Band gaps of crystals that contain indium

Here are 14 crystals that contain indium. The columns show band gaps. These are calculated values. The method is HSE06, and the program is VASP. These calculations used fixed structures. They had been relaxed earlier with PBE. The mean atomic mass is not a calculated result. It follows from the formula.

| crystal | structure | mean atomic mass (u) | band gap (eV) |
|---|---|---|---|
| Sc2AlGaIn2N6 | Cm | 41.7 | 2.8 |
| Cs2InAgCl6 | Fm-3m | 70.1 | 2.4 |
| Li2LuInI6 | Fm-3m | 106.5 | 2.3 |
| Sr2In2O5 | Ima2 | 53.9 | 2.2 |
| Al3InP4 | Amm2 | 40.0 | 2.1 |
| InAlN2 | Pmn2_1 | 42.5 | 2.1 |
| Y3InN4 | R-3m | 54.7 | 1.9 |
| Cs2InBiCl6 | Fm-3m | 80.2 | 1.9 |
| GaIn2P3 | I-4m2 | 65.4 | 1.5 |
| InCo3SnS2 | R-3m | 67.8 | 0.9 |
| AlInSbP | Pmm2 | 73.6 | 0.8 |
| In5BN6 | Cm | 55.7 | 0.7 |
| In4PN3 | P-43m | 66.5 | 0.0 |
| Al5InP3N3 | P3m1 | 32.1 | 0.0 |

Compare the mean atomic mass with the band gap. No clear pattern appears. The mean band gap is 0.9 eV for the 5 crystals that contain phosphorus. It is 1.9 eV for the remaining ones. Y3InN4 and In5BN6 are close in mean atomic mass, with 54.7 u and 55.7 u. They differ clearly in band gap. The values are 1.9 eV and 0.7 eV.